The following table gives shear modulus and density for each of 11 crystals that contain oxygen, as calculated at the PBEsol level in Quantum ESPRESSO.

<table>
<tr><th>crystal</th><th>structure</th><th>shear modulus (GPa)</th><th>density (g/cm³)</th></tr>
<tr><td>SiGe2SnO8</td><td>Cmmm</td><td>130.3</td><td>6.0</td></tr>
<tr><td>K2TaNbO6</td><td>P4/mmm</td><td>124.2</td><td>5.9</td></tr>
<tr><td>ZrCO4</td><td>I4_1/amd</td><td>111.6</td><td>5.0</td></tr>
<tr><td>Mg3ZnO4</td><td>C2/m</td><td>106.8</td><td>4.4</td></tr>
<tr><td>ScAl2InO6</td><td>P-3m1</td><td>97.1</td><td>4.9</td></tr>
<tr><td>SrMoO3</td><td>cubic perovskite</td><td>84.5</td><td>6.2</td></tr>
<tr><td>Sc3AlO</td><td>Pm-3m</td><td>71.7</td><td>3.6</td></tr>
<tr><td>ZnGeO3</td><td>R-3</td><td>55.9</td><td>6.2</td></tr>
<tr><td>BaTaSbO6</td><td>P312</td><td>38.5</td><td>6.3</td></tr>
<tr><td>MgZn2CdO4</td><td>Amm2</td><td>26.6</td><td>5.1</td></tr>
<tr><td>CsBrO3</td><td>R3m</td><td>10.5</td><td>4.4</td></tr>
</table>

The shear modulus ranges from 10.5 GPa for CsBrO3 to 130.3 GPa for SiGe2SnO8. In this table, the shear modulus and the density show no clear relation to each other.